## Computed lattice parameter b, volume per atom, minimum direct gap and density for crystals of space group Pm that contain sulfur

Each row is one of 13 crystals of space group Pm that contain sulfur, and the columns give its lattice parameter b, volume per atom, minimum direct gap and density as calculated with LDA using VASP.

```
crystal     b (Å)  volume per atom (Å³)  minimum direct gap (eV)  density (g/cm³)
In4Se3S      3.94                  27.2                     0.28              5.6
In4SeS3      3.96                  22.9                     1.26              5.8
Sn4TeSeS2    4.10                  25.7                     0.63              6.0
Mg3Cd4HgS8   4.06                  23.3                     1.24              4.4
W4Se5S3      3.21                  18.7                     1.17              9.1
Sn2SeS3      3.68                  22.6                     0.98              5.1
Cd8Se7S      4.24                  26.9                     0.51              5.7
Mg3Zn5S8     3.82                  19.8                     2.35              3.4
MgZn3Se3S    3.95                  21.8                     1.55              4.7
Zn5Hg3S8     3.86                  20.8                     0.69              5.9
Ga4Se3S      3.67                  22.7                     0.94              5.0
Cd8Se3S5     4.15                  25.2                     0.69              5.3
Zn5CdHg2S8   3.85                  20.7                     0.89              5.5
```

As a rule, the larger the lattice parameter b, the larger the volume per atom, though not without exceptions. One pair that goes against it is Mg3Cd4HgS8 (lattice parameter b 4.06 Å, volume per atom 23.3 Å³) and In4Se3S (lattice parameter b 3.94 Å, volume per atom 27.2 Å³). Mg3Cd4HgS8 has the larger lattice parameter b, yet its volume per atom is smaller. Mean lattice parameter b: 4.08 Å for the 4 crystals that contain cadmium, 3.80 Å for all others. Calculations like these do not tell us whether all of these crystals can be made. Some of them exist only on paper.